The table below lists the change in volume per atom, substitution energy and distance to the site's neighbours of 19 bismuth-doped crystals. I calculated all values with PET-OMAD-S in UPET.

```
crystal,crystal structure,defect,change in volume (%),substitution energy (eV),mean distance to neighbours (Å)
ZnCdTe2,P-4m2,"Bi-doped, cell of 32 atoms",3.139,1.42,3.015
Mg2HgTe2Se,I-4m2,"Bi-doped, cell of 30 atoms",2.175,0.83,3.014
Ag,P6_3/mmc,"Bi-doped, cell of 48 atoms",1.630,0.55,2.956
Ti2Sn,P6_3/mmc,"Bi-doped, cell of 36 atoms",0.518,0.74,2.934
YAl2Ge2,P-3m1,"Bi-doped, cell of 30 atoms",2.864,1.37,2.781
Si2GeSn,P3m1,"Bi-doped, cell of 32 atoms",1.007,0.77,2.727
HgZnTe2,I-42d,"Bi-doped, cell of 32 atoms",0.333,1.28,2.721
ZnGeAs2,I-42d,"Bi-doped, cell of 32 atoms",2.529,1.12,2.721
Si2GeC,Cm,"Bi-doped, cell of 32 atoms",1.483,1.81,2.694
Si2Ge2SnC,Cm,"Bi-doped, cell of 36 atoms",0.910,0.39,2.677
Si3Ge,R3,"Bi-doped, cell of 24 atoms",2.807,1.33,2.671
SiGe,I2_12_12_1,"Bi-doped, cell of 32 atoms",2.787,1.35,2.666
Si5Ge,P-3m1,"Bi-doped, cell of 36 atoms",1.957,1.57,2.638
WMoN2,Pmm2,"Bi-doped, cell of 32 atoms",4.051,4.03,2.412
TaNbW2C4,P3m1,"Bi-doped, cell of 32 atoms",2.821,7.55,2.396
Zr2TaNbN4,Pmm2,"Bi-doped, cell of 32 atoms",3.072,6.21,2.380
TiTaCN,R3m,"Bi-doped, cell of 52 atoms",2.544,8.44,2.324
SiGe4C5,Cm,"Bi-doped, cell of 30 atoms",3.229,2.79,2.272
Ba3Zn3P2TeO14,P321,"Bi-doped, cell of 46 atoms",3.216,7.66,1.997
```

The substitution energy ranges from 0.39 eV for Bi-doped Si2Ge2SnC up to 8.44 eV for Bi-doped TiTaCN. On the whole, distance to the site's neighbours falls as substitution energy rises in this table, though not in every case. Compare Bi-doped ZnCdTe2 with Bi-doped Si2Ge2SnC: with substitution energy values of 1.42 eV and 0.39 eV, the substitution energy of Bi-doped ZnCdTe2 is higher. Its distance to the site's neighbours, however, is larger, at 3.015 Å against 2.677 Å. Averaged over the 3 crystals that contain tantalum, the substitution energy is 7.40 eV, against 1.81 eV for the rest. The defects are neutral, and their energies are given for atoms exchanged with the pure elements.